# Computed effective electron mass, longitudinal speed of sound and Poisson's ratio of crystals that contain germanium

We calculated the effective electron mass, longitudinal speed of sound and Poisson's ratio of 9 crystals that contain germanium with LDA, using CP2K 2026.2, and collected the results in the table below.

```
crystal             electron mass (mₑ)  longitudinal speed of sound (km/s)  Poisson's ratio
Zn2SiGeP4 (I-4)                  0.557                               6.561            0.245
SiGe (P3m1)                      0.321                               6.447            0.208
Zn2GePbP4 (I-4)                  0.329                               5.141            0.255
SiGe (zinc blende)               0.255                               6.456            0.207
SiGeO4 (F-43m)                   0.526                               8.751            0.355
SiGe (P-6m2)                     0.384                               6.423            0.211
ZrGeO4 (Cmmm)                    0.376                               8.075            0.292
GePbC2 (P-4m2)                   0.309                               5.808            0.200
SiGe (wurtzite)                  0.263                               6.444            0.209
```

Among these crystals, the effective electron mass was largest for Zn2SiGeP4, with 0.557 mₑ, and smallest for SiGe (zinc blende), with 0.255 mₑ. Crystals with a larger effective electron mass mostly showed a higher Poisson's ratio as well. Against this tendency, the effective electron mass of Zn2SiGeP4 (0.557 mₑ) exceeded that of ZrGeO4 (0.376 mₑ), while the Poisson's ratio of Zn2SiGeP4, at 0.245, was lower than that of ZrGeO4, at 0.292.